The following values of mean nearest-neighbour distance and effective hole mass for 7 crystals that contain oxygen are calculated, not measured. The calculations used r2SCAN as implemented in VASP. The mean atomic mass given for each crystal follows from its formula alone.

```
crystal,structure,mean nearest-neighbour distance (Å),mean atomic mass (u),hole mass (mₑ)
MgZn6CdO8,Pm,1.983,41.1,0.72
SrHfO3,P4/mbm,2.181,62.8,1.23
AgCNO,R3m,1.495,37.5,1.24
Si2GePbO8,C2/m,1.829,38.7,1.40
CaZrHfPbO6,R3m,2.103,61.3,1.62
LiAlO2,R-3m,1.955,16.5,1.76
CsScHf2O6,Amm2,2.105,63.1,1.84
```

The mean atomic mass and the mean nearest-neighbour distance tend to go up and down together across the table. SrHfO3 and CsScHf2O6 run against this trend. The mean nearest-neighbour distance of SrHfO3 is larger (2.181 Å versus 2.105 Å), while its mean atomic mass is lower (62.8 u versus 63.1 u). SrHfO3 has the largest mean nearest-neighbour distance in the table, at 2.181 Å, while AgCNO has the smallest, at 1.495 Å.